## Crystals of space group P3m1 that contain oxygen: minimum optical phonon frequency and volume per atom

Values: minimum optical phonon frequency and volume per atom of 6 crystals of space group P3m1 that contain oxygen, obtained from SevenNet-l3i5 calculations run in SevenNet 0.13.0.

```
crystal   min. optical phonon at Γ (cm⁻¹)  volume per atom (Å³)
LuYSc2O6                             69.8                  12.3
YAlO3                               130.6                  12.6
Ce2LuYO6                             58.4                  14.5
GaCuSO                               54.1                  15.3
La5AlO9                            -249.5                  15.5
GaAuSO                              -38.1                  16.8
```

In most pairs of crystals, the one with the larger volume per atom has the lower minimum optical phonon frequency. Compare YAlO3 and LuYSc2O6: the volume per atom is 12.6 Å³ against 12.3 Å³, so larger for YAlO3, but the minimum optical phonon frequency of YAlO3, 130.6 cm⁻¹, is higher than the 69.8 cm⁻¹ of LuYSc2O6.

Imaginary phonon frequencies appear in the table with a negative sign. Where they occur, the structure is not stable in this form.